This table collects the calculated estimated Vickers hardness and elastic constant C11 of 12 crystals of three elements. All values come from PBEsol calculations carried out in CP2K 2026.2.

| crystal | estimated Vickers hardness (GPa) | C11 (GPa) |
|---|---|---|
| In3SbAs2 (P3m1) | 3.40 | 82 |
| In2AsN (P-4m2) | 3.77 | 114 |
| GaAlSb2 (R3m) | 4.42 | 93 |
| Al2SbAs (P-4m2) | 4.98 | 109 |
| Al3SbAs2 (P3m1) | 5.18 | 112 |
| Al4SbAs3 (P-43m) | 5.38 | 96 |
| Al4SbAs3 (I-42m) | 5.39 | 96 |
| Al4As3P (P-43m) | 5.96 | 108 |
| GaAlAs2 (R3m) | 6.12 | 128 |
| GaAlP2 (R3m) | 7.39 | 159 |
| Si4Ge3C (P-43m) | 9.25 | 156 |
| Si3SnC4 (P-43m) | 22.33 | 324 |

The estimated Vickers hardnesses and elastic constants C11 broadly rise together: crystals with a higher estimated Vickers hardness mostly show a higher elastic constant C11. The tendency does not hold for Al4SbAs3 (I-42m) and In2AsN. Here the crystal with the higher estimated Vickers hardness, Al4SbAs3 (I-42m) (5.39 GPa against 3.77 GPa), has the lower elastic constant C11 (96 GPa against 114 GPa). The mean estimated Vickers hardness is 5.02 GPa for the 8 crystals that contain arsenic and 10.85 GPa for the remainder.